## Results for crystals that contain selenium: calculated effective hole mass, mean nearest-neighbour distance and minimum direct gap

Calculations with AM05 in VASP 6.6.1 provided the effective hole mass, mean nearest-neighbour distance and minimum direct gap of 14 crystals that contain selenium, which are presented in the following table.

```
crystal          structure  hole mass (mₑ)  mean nearest-neighbour distance (Å)  minimum direct gap (eV)
Mg6TeSeS4             P3m1             0.5                                 2.49                      1.3
BaSe             rock salt             0.5                                 3.29                      2.2
SrMgSe2             P4/mmm             0.3                                 2.96                      0.9
Na2Se         antifluorite             0.8                                 2.95                      2.1
Be4Se3O              P-43m             0.5                                 1.94                      1.6
Rb2Se         antifluorite             5.1                                 3.49                      2.2
CdSe           zinc blende             0.1                                 2.65                      0.6
Li2Se         antifluorite             0.6                                 2.59                      3.4
Ge3TeSeS              P3m1             0.1                                 2.68                      0.4
Mg4TeSe2S               Pm             0.5                                 2.54                      1.9
MgAlGaSe4              I-4             0.6                                 2.43                      2.3
Na3Tl2Ag3Se4            Cm             0.9                                 2.72                      1.2
Sc2Sn2Se5               Cm             0.5                                 2.70                      1.0
Zn4TeSe2S               Pm             0.3                                 2.41                      0.7
```

A positive relation between minimum direct gap and effective hole mass is apparent. Crystals whose minimum direct gap is larger generally have a larger effective hole mass, though not in every case. An exception is BaSe. Its minimum direct gap (2.2 eV) is larger than that of Na3Tl2Ag3Se4 (1.2 eV), yet its effective hole mass, 0.5 mₑ, is smaller than the 0.9 mₑ of Na3Tl2Ag3Se4. The minimum direct gap ranges from 0.4 eV for Ge3TeSeS to 3.4 eV for Li2Se.